The table lists volume per atom and maximum zone-centre phonon frequency without LO shift for 10 crystals of space group I-4m2, calculated with PBEsol in Quantum ESPRESSO.

```
crystal     volume per atom (Å³)  max. phonon at Γ, no LO shift (cm⁻¹)
SrLiGaP2                  19.187                                 440.3
AlIn2Sb3                  32.584                                 304.2
Si9Sn                     21.262                                 492.4
Zn3Hg2Te5                 30.558                                 189.2
B3AsN2                     8.094                                 988.1
Mg2HgTe2Se                31.207                                 271.8
Ga3P2N                    16.852                                 480.5
MgZn2S3                   20.215                                 387.0
ZnHg2Te3                  32.382                                 172.7
Al5As3P2                  21.871                                 445.4
```

- B3AsN2 has the highest maximum zone-centre phonon frequency without LO shift at 988.1 cm⁻¹. ZnHg2Te3 has the lowest maximum zone-centre phonon frequency without LO shift at 172.7 cm⁻¹.
- A larger volume per atom generally goes with a lower maximum zone-centre phonon frequency without LO shift here, though not in every case.
- AlIn2Sb3 and Zn3Hg2Te5 go against this: AlIn2Sb3 has the larger volume per atom (32.584 Å³ against 30.558 Å³) but the higher maximum zone-centre phonon frequency without LO shift (304.2 cm⁻¹ against 189.2 cm⁻¹).
- For the 3 crystals that contain tellurium, mean maximum zone-centre phonon frequency without LO shift is 211.2 cm⁻¹. For all others it is 505.4 cm⁻¹.